A computational survey of maximum shift of a host atom, defect formation energy and gap between filled and empty levels in oxygen interstitials

For 11 oxygen interstitials, the maximum shift of a host atom, defect formation energy and gap between filled and empty levels given below were computed with the unnamed plane-wave code at the r2SCAN+D3(BJ)-ATM level.

| crystal | crystal structure | defect | max. shift of a host atom (Å) | defect formation energy (eV) | gap between filled and empty levels (eV) |
|---|---|---|---|---|---|
| CaF2 | fluorite | O interstitial, cell of 25 atoms | 1.623 | 3.391 | 4.291 |
| AlGa2InO6 | R3 | O interstitial, cell of 41 atoms | 0.675 | 2.470 | 2.976 |
| GeO2 | P3_221 | O interstitial, cell of 28 atoms | 0.930 | 2.016 | 3.305 |
| MoS2 | P6_3/mmc | O interstitial, cell of 25 atoms | 0.753 | 1.749 | 0.894 |
| Ga4CdO7 | C2/c | O interstitial, cell of 25 atoms | 0.792 | 1.654 | 2.712 |
| ScInSiGeO7 | P1 | O interstitial, cell of 34 atoms | 0.913 | 1.534 | 3.533 |
| CdO | P4_2/mnm | O interstitial, cell of 33 atoms | 0.861 | 0.889 | 0.373 |
| Be4CdSe2S3 | R3m | O interstitial, cell of 41 atoms | 0.421 | -0.222 | 2.192 |
| PtSnSe2S2 | P3m1 | O interstitial, cell of 25 atoms | 0.456 | -0.838 | 0.684 |
| Hf5Se9S | P3m1 | O interstitial, cell of 46 atoms | 2.593 | -1.628 | 0.475 |
| AlP | wurtzite | O interstitial, cell of 49 atoms | 0.434 | -1.840 | 2.089 |

Among the crystals considered, the O interstitial in CaF2 has the highest defect formation energy (3.391 eV), while the O interstitial in AlP has the lowest (-1.840 eV). With some exceptions, the crystals with a larger gap between filled and empty levels also show a higher defect formation energy.

One departure from the trend concerns the O interstitial in AlP and the O interstitial in CdO: the gap between filled and empty levels of the O interstitial in AlP is larger (2.089 eV versus 0.373 eV), yet its defect formation energy (-1.840 eV) is lower than that of the O interstitial in CdO (0.889 eV). Similarly, the O interstitial in ScInSiGeO7 and the O interstitial in AlGa2InO6 depart from the trend: although the gap between filled and empty levels of the O interstitial in ScInSiGeO7 is larger (3.533 eV compared with 2.976 eV), its defect formation energy is lower (1.534 eV versus 2.470 eV). Crystals that contain selenium, 3 in number, show a mean defect formation energy of -0.896 eV, whereas the others show a mean of 1.483 eV. All defects are neutral, and their energies refer to the exchange of atoms with the pure elements.